Results for crystals of space group R3m: formation energy and volume per atom

Below, the formation energy and volume per atom are listed for 12 crystals of space group R3m. These values were obtained from calculations with PBEsol in the unnamed code. The mean atomic mass in the table was not calculated but follows from the formula of each crystal.

<table>
<tr><th>crystal</th><th>formation energy (eV/atom)</th><th>mean atomic mass (u)</th><th>volume per atom (Å³)</th></tr>
<tr><td>La3AgIr8</td><td>-0.450</td><td>172</td><td>18.2</td></tr>
<tr><td>Ag4Bi4Se7S</td><td>-0.255</td><td>116</td><td>23.5</td></tr>
<tr><td>Ga4In4BiSb3As4</td><td>-0.129</td><td>101</td><td>28.8</td></tr>
<tr><td>Si3GeSn4</td><td>0.179</td><td>79</td><td>27.2</td></tr>
<tr><td>TiNb2Co7Mo3</td><td>-0.171</td><td>72</td><td>12.6</td></tr>
<tr><td>SiGe9</td><td>0.009</td><td>68</td><td>22.5</td></tr>
<tr><td>CuInS2</td><td>-0.456</td><td>61</td><td>20.7</td></tr>
<tr><td>Si5Ge3</td><td>0.011</td><td>45</td><td>21.0</td></tr>
<tr><td>Y3Sc4N7</td><td>-1.920</td><td>39</td><td>12.5</td></tr>
<tr><td>Al4As2PN</td><td>-0.435</td><td>38</td><td>18.9</td></tr>
<tr><td>TiCrCN</td><td>-0.823</td><td>31</td><td>8.9</td></tr>
<tr><td>LiTiO2</td><td>-2.645</td><td>22</td><td>9.1</td></tr>
</table>

The formation energy is highest for Si3GeSn4 (0.179 eV/atom) and lowest for LiTiO2 (-2.645 eV/atom). Where the volume per atom is larger, the formation energy is mostly higher too. Against this tendency, CuInS2 has a larger volume per atom than TiNb2Co7Mo3 (20.7 Å³ against 12.6 Å³) and still a lower formation energy (-0.456 eV/atom against -0.171 eV/atom). Likewise, Ag4Bi4Se7S does not follow the tendency when set beside Si5Ge3. At 23.5 Å³, its volume per atom is larger than the 21.0 Å³ of Si5Ge3, while its formation energy (-0.255 eV/atom) is lower than that of Si5Ge3 (0.011 eV/atom). A clear difference in formation energy (-0.171 eV/atom against -1.920 eV/atom) is found between TiNb2Co7Mo3 and Y3Sc4N7, even though their volumes per atom (12.6 Å³ and 12.5 Å³) are close. The 3 crystals that contain germanium have a mean formation energy of 0.066 eV/atom, and the others one of -0.809 eV/atom.